For 7 crystals of space group R32 we give the formation energy and band gap. All values were computed with PBE+D3(BJ) using GPAW.

| crystal | formation energy (eV/atom) | band gap (eV) |
|---|---|---|
| AlB5N6 | −1.050 | 3.768 |
| InB5N6 | −0.688 | 3.126 |
| AlInO3 | −2.245 | 2.488 |
| ScB5N6 | −0.967 | 2.293 |
| Si2GePb3Cl18 | −1.109 | 2.174 |
| SiGe2Pb3Cl18 | −1.060 | 2.087 |
| B5SbN6 | −0.437 | 0.000 |

The formation energy does not follow the band gap in any evident way in these data.